## Comparison of crystals that contain oxygen by shear modulus, Poisson's ratio and minimum direct gap

The table lists the shear modulus, Poisson's ratio and minimum direct gap of 9 crystals that contain oxygen, calculated with WC in Quantum ESPRESSO 7.5. Unlike the other columns, the mean atomic mass comes from the formula, not from the calculations.

| crystal | shear modulus (GPa) | mean atomic mass (u) | Poisson's ratio | minimum direct gap (eV) |
|---|---|---|---|---|
| KAlO2 (Fd-3m) | 36.1 | 24.52 | 0.33 | 2.95 |
| SiO2 (P3_121) | 38.8 | 20.03 | 0.04 | 6.03 |
| RbAlO2 (Fd-3m) | 40.7 | 36.11 | 0.31 | 3.37 |
| CsAlO2 (Fd-3m) | 46.2 | 47.97 | 0.30 | 4.38 |
| TiGeO3 (cubic perovskite) | 88.7 | 33.70 | 0.30 | 2.08 |
| SrSnO3 (cubic perovskite) | 93.7 | 50.87 | 0.25 | 2.09 |
| SrZrO3 (cubic perovskite) | 93.9 | 45.37 | 0.26 | 3.58 |
| SrHfO3 (cubic perovskite) | 102.8 | 62.82 | 0.25 | 4.07 |
| SrTiO3 (cubic perovskite) | 117.3 | 36.70 | 0.24 | 2.20 |

Crystals with a higher mean atomic mass tend to have a higher shear modulus as well. Compared with SrTiO3, SrSnO3 has a higher mean atomic mass (50.87 u against 36.70 u) but a lower shear modulus (93.7 GPa against 117.3 GPa), contrary to the trend.

Although the mean atomic mass is almost equal for the two crystals (36.11 u for RbAlO2, 36.70 u for SrTiO3), they differ clearly in shear modulus (40.7 GPa against 117.3 GPa). SrTiO3 has the highest shear modulus in the table, at 117.3 GPa, and KAlO2 the lowest, at 36.1 GPa. Crystals that contain strontium, 4 in number, average 101.9 GPa in shear modulus, while the remainder average 50.1 GPa.